### Crystals of space group P3m1 that contain carbon: lattice parameter a, shear modulus and elastic constant C11

Here we give the lattice parameter a, shear modulus and elastic constant C11 of 10 crystals of space group P3m1 that contain carbon. The values come from PET-OMat-S calculations in UPET.

```
crystal	a (Å)	shear modulus (GPa)	C11 (GPa)
Si4Ge5Pb2C	3.78	9.8	68.66
Hf4PtSnC4	3.63	29.3	166.65
VGaSnC	3.32	31.5	127.40
NbSi3C4	3.14	103.9	388.12
SiSnC2	3.35	118.0	317.19
Ti8Al2C3N3	3.04	128.7	357.18
NbW3CN3	2.91	164.6	604.14
NbMoCN	2.95	167.9	472.96
Si7GeC8	3.11	178.4	465.96
NbW2C2N	2.95	240.2	656.26
```

The lattice parameter a ranges from 2.91 Å for NbW3CN3 to 3.78 Å for Si4Ge5Pb2C. Crystals with a larger lattice parameter a mostly have a lower elastic constant C11. There are exceptions. VGaSnC and Hf4PtSnC4 are a counterexample. With 3.63 Å against 3.32 Å, Hf4PtSnC4 has the larger lattice parameter a. But its elastic constant C11 is higher: 166.65 GPa, against 127.40 GPa for VGaSnC. The lattice parameter a averages 2.96 Å over the 4 crystals that contain nitrogen. Over the other crystals it averages 3.39 Å.